LDA calculations in SIESTA 5.4.2 give the mean nearest-neighbour distance and band gap shown below for 7 crystals of space group I-4 that contain oxygen. Only the mean atomic mass is not a calculated quantity, as it is set by the formula.

| crystal | mean nearest-neighbour distance (Å) | band gap (eV) | mean atomic mass (u) |
|---|---|---|---|
| LiGeBO4 | 1.58 | 4.6 | 22.1 |
| ZrHfSi2O8 | 1.73 | 4.3 | 37.8 |
| ZrHfGe2O8 | 1.84 | 3.9 | 45.2 |
| Ca2WMoO8 | 1.89 | 3.4 | 40.7 |
| BaCaW2O8 | 1.91 | 4.0 | 56.1 |
| VAg4O4 | 1.94 | 0.0 | 60.7 |
| ZrHfSn2O8 | 2.02 | 3.0 | 52.9 |

- Crystals whose mean nearest-neighbour distance is larger tend to have a smaller band gap.
- This does not hold for BaCaW2O8 and ZrHfGe2O8. Although BaCaW2O8 has the larger mean nearest-neighbour distance (1.91 Å against 1.84 Å), its band gap of 4.0 eV is larger than the 3.9 eV of ZrHfGe2O8.
- The series ZrHfSi2O8 4.3 eV, ZrHfGe2O8 3.9 eV, ZrHfSn2O8 3.0 eV shows a band gap that falls at every step down the group.
- The largest band gap belongs to LiGeBO4 (4.6 eV), the smallest to VAg4O4 (0.0 eV).